For 16 crystals that contain yttrium, elastic constant C11 and shear modulus were calculated with PET-OMat-S using UPET. The results are given below.

| crystal | C11 (GPa) | shear modulus (GPa) |
|---|---|---|
| YAl4N5 (R-3m) | 409 | 140.10 |
| YGaN2 (P4/mmm) | 309 | 106.36 |
| YInN2 (P4/mmm) | 294 | 97.90 |
| YAl3O6 (R3) | 356 | 95.12 |
| YInN2 (P-3m1) | 296 | 93.16 |
| Y6AlGaC2 (P4/mmm) | 174 | 64.50 |
| YGa2 (P6/mmm) | 162 | 48.98 |
| YGaN2 (P-6m2) | 171 | 44.33 |
| Y2O3 (P-3m1) | 242 | 40.54 |
| YGa2Pt2 (I4/mmm) | 137 | 38.34 |
| YAlAs2 (P4/mmm) | 133 | 36.18 |
| YScPb (I4/mmm) | 83 | 33.10 |
| Y3TiO6 (P-62m) | 139 | 30.48 |
| YCdPt (I4mm) | 116 | 29.75 |
| CaYMg4 (P-6m2) | 64 | 18.65 |
| YH3 (ReO3 type) | 101 | 15.21 |

Of all entries, YAl4N5 has the highest shear modulus, 140.10 GPa, and YH3 the lowest, 15.21 GPa. The data show a tendency for a higher shear modulus to go with a higher elastic constant C11. The tendency does not hold for YGa2 compared with Y2O3. Although the shear modulus of YGa2 is higher (48.98 GPa against 40.54 GPa), its elastic constant C11, 162 GPa, is lower than the 242 GPa of Y2O3. The 5 crystals that contain nitrogen have a mean shear modulus of 96.37 GPa. The others have a mean of 40.99 GPa.